### Maximum zone-centre phonon frequency without LO shift, mean nearest-neighbour distance, minimum optical phonon frequency and density: results for crystals that contain gold

Below are 9 crystals that contain gold with their maximum zone-centre phonon frequency without LO shift, mean nearest-neighbour distance, minimum optical phonon frequency and density. We computed them with MACE-MPA-0, using MACE.

```
crystal	max. phonon at Γ, no LO shift (cm⁻¹)	mean nearest-neighbour distance (Å)	min. optical phonon at Γ (cm⁻¹)	density (g/cm³)
Ti2AlAuO6 (P4/mmm)	830.8	2.04	-337.3	6.19
Zn2AuSbO4 (P2/m)	451.0	2.10	-246.5	7.29
Au3SbO4 (P-43n)	538.8	2.12	-152.4	10.08
InAu7O4 (C2/m)	499.1	2.08	-33.8	11.39
AlAuSe2 (I-42d)	322.3	2.49	-27.7	6.36
Ag2Au3Pt4Sn3 (P-3m1)	149.3	2.79	13.1	14.56
In3NiAg2Au9 (P3m1)	170.8	2.73	15.5	12.85
Al2AuBi2 (C2/c)	241.1	2.74	28.7	9.06
CuAu2Pt3 (C2/m)	185.8	2.72	57.3	18.30
```

Where the minimum optical phonon frequency is higher, the density is usually higher too. Not all crystals follow this. AlAuSe2 has a higher minimum optical phonon frequency than Au3SbO4, -27.7 cm⁻¹ against -152.4 cm⁻¹. Its density, 6.36 g/cm³, is still lower than the 10.08 g/cm³ of Au3SbO4. Al2AuBi2 and InAu7O4 are also an exception. Al2AuBi2 has the higher minimum optical phonon frequency (28.7 cm⁻¹ against -33.8 cm⁻¹), but its density is lower: 9.06 g/cm³ against 11.39 g/cm³. The 3 crystals that contain aluminium have a mean density of 7.20 g/cm³. For the others, the mean is 12.41 g/cm³. Read negative frequencies in the table as imaginary ones. If one occurs, the structure is not stable in this form. Some of these crystals exist only on paper. The calculations do not show whether they can all be made.